Below are 6 crystals that contain carbon with their densities of states near the Fermi level, calculated with PBEsol using VASP 6.6.1. The crystal structures were relaxed beforehand with PBE. The mean atomic mass comes straight from the formula, not from the calculations.

| crystal | structure | mean atomic mass (u) | DOS within 0.2 eV of the Fermi level (states/eV per atom) |
|---|---|---|---|
| NbSi3Ge2C2 | Cm | 43 | 0.193 |
| Zr2VCN2 | Immm | 46 | 0.495 |
| ZrSi2SnC2 | Imm2 | 48 | 0.523 |
| Al2CdGeC | P3m1 | 50 | 0.302 |
| NbGaGeC | P3m1 | 62 | 0.475 |
| TaNb2C3 | Immm | 67 | 0.338 |

The mean atomic mass and the density of states near the Fermi level show no clear relation in this table.